Computed maximum zone-centre phonon frequency without LO shift and density of states near the Fermi level of selected crystals of space group P4/mmm

We report calculated maximum zone-centre phonon frequency without LO shift and density of states near the Fermi level for 11 crystals of space group P4/mmm. Calculations used LDA in Quantum ESPRESSO 7.5. Unlike the other columns, the mean atomic mass follows from the chemical formula rather than from calculation.

| crystal | max. phonon at Γ, no LO shift (cm⁻¹) | mean atomic mass (u) | DOS within 0.2 eV of the Fermi level (states/eV per atom) |
|---|---|---|---|
| Al2CoNi | 397.5 | 43 | 0.54 |
| TiTaCN | 642.1 | 64 | 0.33 |
| Co2IrSi3 | 437.1 | 66 | 0.66 |
| TaPt | 166.6 | 188 | 0.55 |
| HfTiCN | 666.3 | 63 | 0.28 |
| Al2AsN | 496.2 | 36 | 0.18 |
| HfTaC2 | 656.7 | 96 | 0.27 |
| InAg | 131.1 | 111 | 0.34 |
| TaAl | 307.0 | 104 | 0.34 |
| MgCdTe2 | 159.1 | 98 | 0.28 |
| TiSiCN | 654.9 | 25 | 0.33 |

In most cases the mean atomic mass is lower where the maximum zone-centre phonon frequency without LO shift is higher. HfTaC2 deviates from this trend: its maximum zone-centre phonon frequency without LO shift (656.7 cm⁻¹) exceeds that of Al2CoNi (397.5 cm⁻¹), yet its mean atomic mass (96 u) is higher than that of Al2CoNi (43 u). For HfTaC2 and TiSiCN, maximum zone-centre phonon frequency without LO shift agrees closely (656.7 cm⁻¹ against 654.9 cm⁻¹), but mean atomic mass does not (96 u against 25 u).